For 10 crystals of space group I-4, the table lists the mean nearest-neighbour distance and minimum direct gap as computed with PBE+D3(BJ). I ran all calculations in GPAW.

```
crystal    mean nearest-neighbour distance (Å)  minimum direct gap (eV)
Si4GeC5                                  1.895                      2.1
Si4PbC5                                  1.922                      2.4
BPO4                                     1.485                      7.6
Ga2CdSe4                                 2.470                      1.4
Ga2HgS4                                  2.347                      1.7
BAsO4                                    1.519                      4.8
Si4SnC5                                  1.913                      2.1
Ga2HgTe4                                 2.670                      0.8
Ga2HgSe4                                 2.476                      1.0
GaInCu2S4                                2.319                      0.4
```

I find the largest minimum direct gap for BPO4 and the smallest for GaInCu2S4, at 7.6 eV and 0.4 eV respectively. Crystals with a larger minimum direct gap tend to have a smaller mean nearest-neighbour distance. An exception is found for Ga2CdSe4 and GaInCu2S4: the minimum direct gap of Ga2CdSe4 is larger (1.4 eV against 0.4 eV), yet its mean nearest-neighbour distance is larger (2.470 Å against 2.319 Å).